For 9 crystals of space group R3c the table gives transverse speed of sound and shear modulus. The numbers were calculated with MACE-MPA-0, run in MACE.

| crystal | transverse speed of sound (km/s) | shear modulus (GPa) |
|---|---|---|
| AlGaSe3 | 2.010 | 20.73 |
| AlInS3 | 2.818 | 31.63 |
| CuSnO3 | 2.379 | 37.56 |
| VInO3 | 3.193 | 61.63 |
| CdSnO3 | 3.045 | 66.93 |
| HfCoO3 | 2.902 | 67.10 |
| VGaO3 | 3.544 | 67.91 |
| NaTaO3 | 3.254 | 72.29 |
| ScGaO3 | 3.904 | 75.17 |

On the whole, the crystals with a higher transverse speed of sound are also the ones with a higher shear modulus. The trend fails for VInO3 and HfCoO3. VInO3 leads in transverse speed of sound, 3.193 km/s to 2.902 km/s, and yet its shear modulus of 61.63 GPa is lower than the 67.10 GPa of HfCoO3. ScGaO3 has the highest transverse speed of sound in the table, 3.904 km/s, while AlGaSe3 has the lowest, 2.010 km/s.